## Calculated change in volume per atom and distance to the site's neighbours for point defects in crystals that contain silicon

This table holds change in volume per atom and distance to the site's neighbours for 13 point defects in crystals that contain silicon. The values come from r2SCAN calculations run in the unnamed code.

| crystal | crystal structure | defect | change in volume (%) | mean distance to neighbours (Å) |
|---|---|---|---|---|
| ThTc2Si2 | I4/mmm | La-doped, +1.6% biaxial strain in the (001) plane, cell of 25 atoms | 0.576 | 3.315 |
| Si2GeSnC2 | P3m1 | 11.1% Ga | −0.056 | 2.273 |
| HfSi | Pnma | Zr-doped, cell of 32 atoms | 0.269 | 2.757 |
| CoSi | P2_13 | V-doped, cell of 32 atoms | 2.077 | 2.560 |
| TiCoSi | P-62m | Nb-doped, cell of 27 atoms | 0.443 | 2.820 |
| Si2GeSn | R3m | Al-doped, cell of 28 atoms | 0.533 | 2.556 |
| Ti4Si5Ge3 | C2 | 6.67% Sb | 1.962 | 2.796 |
| ZrSiO4 | C2 | 25% Ga | 4.811 | 1.837 |
| HfSi2 | Cmcm | 2.78% Ga | 0.270 | 2.724 |
| BaMg2Zn2Si3 | P-4m2 | Y-doped, cell of 32 atoms | −2.629 | 3.352 |
| NbPt2Si3 | Pmc2_1 | Hf-doped, cell of 24 atoms | 1.193 | 2.781 |
| Ba5Si3 | P4/ncc | Ga-doped, cell of 32 atoms | 0.237 | 2.489 |
| Si2Ge3Sn | Cm | 4.17% P | −0.088 | 2.458 |

The distances to the site's neighbours do not follow the changes in volume per atom in any recognisable pattern. Of all entries, Y-doped BaMg2Zn2Si3 has the largest distance to the site's neighbours (3.352 Å) and ZrSiO4 with 25% Ga the smallest distance to the site's neighbours (1.837 Å).